### Computed elastic constant C44, elastic constant C13 and mean nearest-neighbour distance for crystals of two elements

The table below gives the elastic constant C44, elastic constant C13 and mean nearest-neighbour distance of 10 crystals of two elements. All values were obtained from PET-OMat-S calculations carried out in UPET 0.3.1.

| crystal | structure | C44 (GPa) | C13 (GPa) | mean nearest-neighbour distance (Å) |
|---|---|---|---|---|
| Cu7Rh | P-6m2 | 9.50 | 62.90 | 2.3900 |
| HgP2 | P4_32_12 | 30.98 | 40.58 | 2.3027 |
| Si5Sn | P31m | 41.28 | 31.95 | 2.3995 |
| Pd2Si | P6_3/mmc | 55.98 | 130.28 | 2.5423 |
| Cu3Ru | R-3m | 58.89 | 97.83 | 2.5684 |
| Si9Sn | I-4 | 65.13 | 53.19 | 2.3891 |
| Cu8Ru | I4/mmm | 86.31 | 141.57 | 2.5524 |
| Mn5Co9 | P3m1 | 103.61 | -28.84 | 2.4288 |
| Re5Mo3 | P4/mmm | 112.04 | 253.50 | 2.6962 |
| CoNi3 | P4/mmm | 132.63 | 159.76 | 2.4293 |

Broadly speaking, the elastic constant C13 follows the mean nearest-neighbour distance: where one is larger, the other is usually higher. This tendency is not without exceptions. Cu3Ru has a larger mean nearest-neighbour distance than CoNi3 (2.5684 Å against 2.4293 Å), yet its elastic constant C13 is lower (97.83 GPa against 159.76 GPa).